**Maximum atomic spin moment and density of states near the Fermi level in films with (100) faces**

This table covers 7 films with (100) faces. Its columns give the maximum atomic spin moment and density of states near the Fermi level. The numbers come from PW91 calculations run in FLEUR MaX-R8.1. Keep in mind how the structures were prepared. They were relaxed earlier with PBEsol.

```
crystal        crystal structure                    film  max. spin moment of an atom (μB)  DOS within 0.2 eV of the Fermi level (states/eV per atom)
Mn3FeAs2(100)                  –  7 Å, Fe at the surface                             3.188                                                       0.81
FeNi3(100)                  Pmmn                   8.0 Å                             2.887                                                       1.04
FeNi3Pt(100)                   –  7 Å, Pt at the surface                             2.662                                                       1.13
Mn2As(100)                     –  7 Å, Mn at the surface                             2.902                                                       0.71
Co2Pd(100)                  Immm                   6.5 Å                             1.999                                                       1.03
Mn3CuAs2(100)                  –  7 Å, Cu at the surface                             3.142                                                       0.67
Fe2Ni3(100)                    –  7 Å, Fe at the surface                             2.847                                                       1.03
```

- The density of states near the Fermi level is highest for FeNi3Pt(100). Its value is 1.13 states/eV per atom. The density of states near the Fermi level is lowest for Mn3CuAs2(100). Its value is 0.67 states/eV per atom.
- The density of states near the Fermi level and the maximum atomic spin moment tend to move in opposite directions. Where the density of states near the Fermi level is higher, the maximum atomic spin moment is usually smaller. A few crystals may not follow this.
- The trend has exceptions, and FeNi3(100) and Co2Pd(100) are one example. FeNi3(100) has a higher density of states near the Fermi level than Co2Pd(100) (1.04 states/eV per atom versus 1.03 states/eV per atom). Still, the maximum atomic spin moment of FeNi3(100) is larger (2.887 μB versus 1.999 μB).
- A similar density of states near the Fermi level does not mean a similar maximum atomic spin moment. FeNi3(100) has 1.04 states/eV per atom and Co2Pd(100) has 1.03 states/eV per atom. Yet their maximum atomic spin moment values are 2.887 μB and 1.999 μB.
- The table contains 3 crystals that contain manganese. For these, the mean density of states near the Fermi level comes to 0.73 states/eV per atom. For all others it comes to 1.06 states/eV per atom.